Computed maximum shift of a host atom and gap between filled and empty levels of point defects in crystals that contain bromine

Listed below are 10 point defects in crystals that contain bromine with their maximum shift of a host atom and gap between filled and empty levels, all calculated with rev-vdW-DF2 in VASP.

| crystal | crystal structure | defect | max. shift of a host atom (Å) | gap between filled and empty levels (eV) |
|---|---|---|---|---|
| PbBr2 | P6_3mc | Pb vacancy, cell of 23 atoms | 0.33 | 0.10 |
| CrBrO | Pmmn | O vacancy, cell of 23 atoms | 0.08 | 0.41 |
| Ge3I4Br2 | P-3m1 | I vacancy (site 1 of 2), cell of 35 atoms | 0.25 | 0.07 |
| SnBr2 | Pnma | Sn vacancy, cell of 23 atoms | 1.03 | 1.07 |
| BeBr2 | Ibam | Br vacancy, cell of 29 atoms | 0.32 | 1.40 |
| BiBrO | P4/nmm | O interstitial, cell of 25 atoms | 0.81 | 2.03 |
| CrBr3 | R-3 | Br interstitial, cell of 33 atoms | 1.63 | 0.75 |
| GeIBr | P3m1 | I-on-Ge antisite, cell of 27 atoms | 0.47 | 0.00 |
| FeBr3 | R-3 | Br interstitial, cell of 33 atoms | 1.27 | 0.00 |
| NiIBr | R3m | I-on-Br antisite, cell of 24 atoms | 0.06 | 0.11 |

Splitting the table, the 3 crystals that contain iodine average 0.06 eV in gap between filled and empty levels, while the others average 0.82 eV. Between maximum shift of a host atom and gap between filled and empty levels, the table shows no evident link.